Exercise: mean nearest-neighbour distance, minimum direct gap and formation energy for crystals that contain silicon

The mean nearest-neighbour distance, minimum direct gap and formation energy of 16 crystals that contain silicon were calculated with r2SCAN. The program was VASP 6.6.1. The results are in the table.

| crystal | structure | mean nearest-neighbour distance (Å) | minimum direct gap (eV) | formation energy (eV/atom) |
|---|---|---|---|---|
| Si2Ge3Sn | Pmn2_1 | 2.42 | 0.2 | 0.0531 |
| Si5Sn | Imm2 | 2.39 | 0.8 | 0.0758 |
| ZrSi5Ge2C4 | R3 | 2.00 | 1.1 | -0.0134 |
| ZnSiN2 | R-3m | 1.99 | 3.4 | -0.5127 |
| Zr2SiSnO8 | Imm2 | 1.91 | 3.1 | -2.9406 |
| Hf2SiSnO8 | Imm2 | 1.91 | 3.3 | -3.0509 |
| Si2Sb2O7 | Fd-3m | 1.91 | 2.9 | -1.9666 |
| Si2GeC3 | P6_3mc | 1.90 | 3.5 | -0.1197 |
| SnSiO4 | Pmmm | 1.87 | 2.6 | -2.1492 |
| SnSiO4 | P2_12_12 | 1.82 | 3.4 | -2.2328 |
| SiGeSn2O8 | I-4 | 1.78 | 2.4 | -2.0231 |
| ThSiO4 | I4_1/amd | 1.76 | 5.7 | -3.6774 |
| Si3N4 | P6_3/m | 1.73 | 5.2 | -1.3312 |
| SiGeSnO6 | P2 | 1.69 | 3.6 | -2.0465 |
| TiSiO4 | Pmc2_1 | 1.68 | 4.2 | -3.1218 |
| SiC5 | P3m1 | 1.59 | 3.7 | 0.3809 |

Of all the crystals, ThSiO4 has the largest minimum direct gap. It is 5.7 eV. At the other end stands Si2Ge3Sn, with 0.2 eV. Sort the crystals by minimum direct gap. The mean nearest-neighbour distance then mostly falls. So a larger minimum direct gap tends to mean a smaller mean nearest-neighbour distance.

The trend has exceptions. One is ZnSiN2. Its minimum direct gap is 3.4 eV, above the 2.4 eV of SiGeSn2O8. But its mean nearest-neighbour distance, 1.99 Å, is larger than the 1.78 Å of SiGeSn2O8. Compare Hf2SiSnO8 and SnSiO4 (Pmmm) as well. The minimum direct gap is 3.3 eV for Hf2SiSnO8 and 2.6 eV for SnSiO4 (Pmmm). The larger minimum direct gap thus belongs to Hf2SiSnO8. Even so, the mean nearest-neighbour distance of Hf2SiSnO8 (1.91 Å) is larger than that of SnSiO4 (Pmmm) (1.87 Å). On average, the minimum direct gap is 2.2 eV for the crystals that contain germanium, of which there are 5. It is 3.5 eV for the rest. A calculation like this does not show that a crystal can be made. Some of these crystals exist only on paper.